The following table gives calculated values for the density and mean nearest-neighbour distance of 10 crystals of space group R3m that contain nitrogen. The calculations were carried out in UPET 0.3.1 with PET-MAD-S 1.6.

```
crystal     density (g/cm³)  mean nearest-neighbour distance (Å)
B5As2N3                4.62                                 1.67
Tl3Se3N                7.74                                 2.48
TaMoCN                11.67                                 2.14
ZrTi2Nb2N5             6.97                                 2.18
Zr2HfNb2N5             8.87                                 2.23
AgTeCN                 3.68                                 1.66
HfTiN2                 7.93                                 2.03
LiScNCl                2.99                                 2.29
BaSnNCl                5.00                                 2.69
AlSbPN                 4.30                                 2.13
```

The mean nearest-neighbour distance ranges from 1.66 Å for AgTeCN to 2.69 Å for BaSnNCl. In this table, density and mean nearest-neighbour distance show no clear relation to each other.